**The volume per atom and density of crystals of space group R-3m**

The following table holds results for 10 crystals of space group R-3m, namely their volume per atom and density. These were computed with PBE+D4 in VASP. Unlike the other columns, the mean atomic mass needs no calculation, since it is fixed by the formula alone.

\begin{tabular}{lrrr}
\hline
crystal & volume per atom (Å³) & density (g/cm³) & mean atomic mass (u) \\
\hline
K4HgGe2 & 40.8 & 2.9 & 71.75 \\
CoO & 9.3 & 6.7 & 37.47 \\
NaCrO2 & 10.3 & 4.3 & 26.75 \\
Sb & 29.7 & 6.8 & 121.76 \\
BiTe & 32.0 & 8.7 & 168.29 \\
As & 20.9 & 5.9 & 74.92 \\
Bi4Te3 & 33.8 & 8.5 & 174.10 \\
Bi & 34.4 & 10.1 & 208.98 \\
SnO2 & 12.8 & 6.5 & 50.24 \\
CaIrN2 & 11.5 & 9.4 & 65.08 \\
\hline
\end{tabular}

Across most of the table, the crystals with a higher mean atomic mass are also the ones with a larger volume per atom. One exception is BiTe compared with K4HgGe2: its mean atomic mass is higher, 168.29 u against 71.75 u, but its volume per atom of 32.0 Å³ is smaller than the 40.8 Å³ of K4HgGe2.

The two ends of the volume per atom column are K4HgGe2, whose value of 40.8 Å³ is the largest, and CoO, whose value of 9.3 Å³ is the smallest. Among the crystals, 3 contain oxygen. Their mean volume per atom is 10.8 Å³, compared with 29.0 Å³ for the remaining ones.